## Crystals that contain sulfur compared by Young's modulus and Debye temperature

Tabulated are calculated Young's modulus and Debye temperature (PBEsol, GPAW 26.7.0) for 16 crystals that contain sulfur. The mean atomic mass requires no calculation beyond the formula.

```
crystal        structure  mean atomic mass (u)  Young's modulus (GPa)  elastic Debye temperature (K)
Pb2SeS              R-3m                131.36                  80.12                          218.3
Al2GaInS6             R3                 43.09                 111.35                          417.7
PdPtSe2S2         P2_1/c                 87.26                  52.98                          208.0
HgS          zinc blende                116.33                  42.10                          162.1
LaTlS2              R-3m                101.85                  59.00                          213.0
Na3AsS4          P-42_1c                 34.02                  22.43                          213.9
MgCd2SeS2           P3m1                 65.37                  46.14                          226.8
CsAlS2              C2/c                 56.00                  22.10                          177.9
Zn3TeS2            I-4m2                 64.64                  77.88                          293.2
ZnHgS2               R3m                 82.52                  59.71                          225.4
ZnCd3Te2SeS           Pm                 96.11                  42.49                          184.0
Pb3SeS2           I4/mmm                127.45                  78.63                          218.7
ZnCu2SiS4            I-4                 43.60                  98.33                          386.0
ZnCd3TeSe2S         Amm2                 90.03                  45.32                          194.6
Sr2SeS            P4/mmm                 71.57                  78.38                          297.5
Ga2CS               P3m1                 45.88                 138.27                          446.8
```

Where the Debye temperature is higher, the Young's modulus is usually higher too. Compared with ZnCd3TeSe2S, Na3AsS4 has a higher Debye temperature, 213.9 K against 194.6 K, but a lower Young's modulus, 22.43 GPa against 45.32 GPa.